### Computed density, volume per atom and formation energy of crystals of three elements

For 13 crystals of three elements, we calculated the density, volume per atom and formation energy with vdW-DF-cx, using SIESTA. The results are given below.

```
crystal       structure  density (g/cm³)  volume per atom (Å³)  formation energy (eV/atom)
InCuF4             R-3m             5.61                12.551                      −1.984
Ni3Ag3Sn2          Amm2             9.85                15.539                       0.102
LiGaGe     half-Heusler             4.51                18.314                      −0.287
ZrTaS4             P2/m             5.47                20.267                      −1.496
LiInGe     half-Heusler             5.01                21.488                      −0.251
PtWSe4             P2/m             8.90                21.605                      −0.164
Ag3AuSn4           Pmma             8.89                23.230                       0.012
Zn5CdSe6           P3m1             5.38                23.491                      −0.588
NiCuSn8            C222             7.56                23.548                      −0.049
NiPdSn8            C222             7.81                23.702                      −0.181
CoAgSn8            C222             7.64                24.254                      −0.023
GaIn3Se6             R3             5.82                25.338                      −0.497
SnPbTe2          P4/mmm             7.22                33.405                      −0.373
```

The highest density in the set belongs to Ni3Ag3Sn2, at 9.85 g/cm³, while LiGaGe has the lowest density, at 4.51 g/cm³. Crystals with a higher formation energy tend to have a higher density as well. The trend does not hold for LiGaGe and InCuF4. Although the formation energy of LiGaGe is higher (−0.287 eV/atom compared with −1.984 eV/atom), its density is lower, at 4.51 g/cm³ against 5.61 g/cm³. The 3 crystals that contain silver have a mean density of 8.79 g/cm³, compared with 6.33 g/cm³ for the others.